# Table of maximum atomic spin moment and density of states near the Fermi level for films with (001) faces that contain copper

Listed here are 11 films with (001) faces that contain copper with their maximum atomic spin moment and density of states near the Fermi level. These are calculated values, obtained with PBEsol in SIESTA, not measurements.

| crystal | crystal structure | film | max. spin moment of an atom (μB) | DOS within 0.2 eV of the Fermi level (states/eV per atom) |
|---|---|---|---|---|
| Co2Ni2CuPt(001) | – | 10 Å, Cu at the surface | 1.743 | 1.141 |
| Co2Cu(001) | P2/m | 18.2 Å | 1.704 | 1.094 |
| Co2Ni2Cu(001) | Immm | 6.2 Å | 1.874 | 1.247 |
| CoNiCu(001) | – | 11 Å, Ni at the surface | 1.652 | 1.146 |
| CoCu2(001) | – | 11 Å, Cu at the surface | 1.603 | 0.891 |
| CoCuRu(001) | – | 11 Å, Ru at the surface | 0.158 | 1.035 |
| ZrTiCu(001) | – | 11 Å, Ti at the surface | 1.359 | 1.010 |
| Ni2Cu2Ru(001) | C2/m | 4.1 Å | 0.627 | 1.062 |
| Ni2CuPd(001) | – | 9 Å, Cu at the surface | 0.637 | 1.485 |
| CoCuAg(001) | – | 11 Å, Ag at the surface | 1.675 | 0.826 |
| CoCu(001) | P2/m | 6.1 Å | 1.653 | 0.999 |

Sorting the table by the density of states near the Fermi level leaves the maximum atomic spin moment without any clear pattern. Among these crystals the maximum atomic spin moment is largest for Co2Ni2Cu(001) and smallest for CoCuRu(001), with values of 1.874 μB and 0.158 μB.